**Formation energy and mean nearest-neighbour distance of crystals of space group P4/m**

Table of formation energy and mean nearest-neighbour distance for 14 crystals of space group P4/m. The calculations were done in MACE with MACE-MPA-0. The mean atomic mass is not a calculated result. It follows directly from the formula.

| crystal | formation energy (eV/atom) | mean nearest-neighbour distance (Å) | mean atomic mass (u) |
|---|---|---|---|
| ReMoS6 | -0.0647 | 2.240 | 59.3 |
| Al5CoNi4 | -0.6450 | 2.483 | 42.9 |
| Sr4ZrHf2TiO12 | -3.4369 | 2.159 | 51.9 |
| CrReTe6 | 0.2299 | 2.643 | 125.5 |
| Sr4Zr2HfTiO12 | -3.3948 | 2.160 | 47.6 |
| HfSnPb2O6 | -2.1249 | 2.204 | 80.8 |
| CaTiB4C4 | -0.1909 | 1.723 | 17.9 |
| HfGe2SnO6 | -1.8726 | 2.136 | 53.8 |
| Fe5Rh4Ir | -0.0228 | 2.609 | 88.3 |
| Fe5CoRh4 | -0.0462 | 2.546 | 75.0 |
| Fe5Co4Pd | -0.0175 | 2.463 | 62.1 |
| LaScB4C4 | -0.3851 | 1.758 | 27.5 |
| Sr2ZrNbO6 | -3.1296 | 2.185 | 45.5 |
| VCrNi8 | -0.0961 | 2.485 | 57.2 |

On the whole, crystals with a larger mean nearest-neighbour distance also have a higher mean atomic mass, though not every pair follows this. Not every pair follows it. For Al5CoNi4 the mean nearest-neighbour distance is 2.483 Å and for HfGe2SnO6 it is 2.136 Å, but the mean atomic mass of Al5CoNi4 (42.9 u) is lower than that of HfGe2SnO6 (53.8 u). Of all crystals in the table, CrReTe6 has the largest mean nearest-neighbour distance (2.643 Å) and CaTiB4C4 the smallest mean nearest-neighbour distance (1.723 Å).